# Computed minimum direct gap and electron affinity for a set of films that contain magnesium

Below we give the minimum direct gap and electron affinity for 11 films that contain magnesium, as calculated with LAK in VASP 6.6.1. Before computing these values, we optimize the structures with PBEsol.

\begin{tabular}{lrrrr}
\hline
crystal & crystal structure & film & minimum direct gap (eV) & electron affinity (eV) \\
\hline
MgO(10-10) & P6\_3/mmc & 18.1 Å & 3.66 & 1.941 \\
MgTiBi2O6(11-20) & R-3 & 11.3 Å & 2.67 & 3.503 \\
Mg2ZnCdS4(11-20) & R-3m & 7.4 Å & 1.67 & 3.909 \\
Mg2AsCl(11-20) & R3m & 10.9 Å & 1.39 & 3.335 \\
MgCdSeS(11-20) & R3m & 8.3 Å & 2.94 & 3.628 \\
CaMgTe2(11-20) & P3m1 & 7.1 Å & 2.92 & 2.594 \\
Mg3P2(10-11) & P-3m1 & 12.5 Å & 1.96 & 3.925 \\
MgTe(11-20) & – & 9 Å, Te at the surface & 3.46 & 2.755 \\
Mg5ZnO6(100) & – & 13 Å, Mg at the surface & 3.97 & 1.623 \\
MgSnN2(11-20) & P3m1 & 5.1 Å & 0.60 & 4.756 \\
MgZnCd3Te5(11-20) & R3m & 6.8 Å & 2.17 & 3.386 \\
\hline
\end{tabular}

The electron affinity ranges from 1.623 eV for Mg5ZnO6(100) to 4.756 eV for MgSnN2(11-20). A larger electron affinity mostly goes with a smaller minimum direct gap in this set. One exception is MgCdSeS(11-20): its electron affinity is larger than that of Mg2AsCl(11-20) (3.628 eV against 3.335 eV), yet its minimum direct gap is larger (2.94 eV against 1.39 eV). We split the table into the 3 crystals that contain oxygen and the others. Their mean electron affinity is 2.356 eV and 3.536 eV, respectively.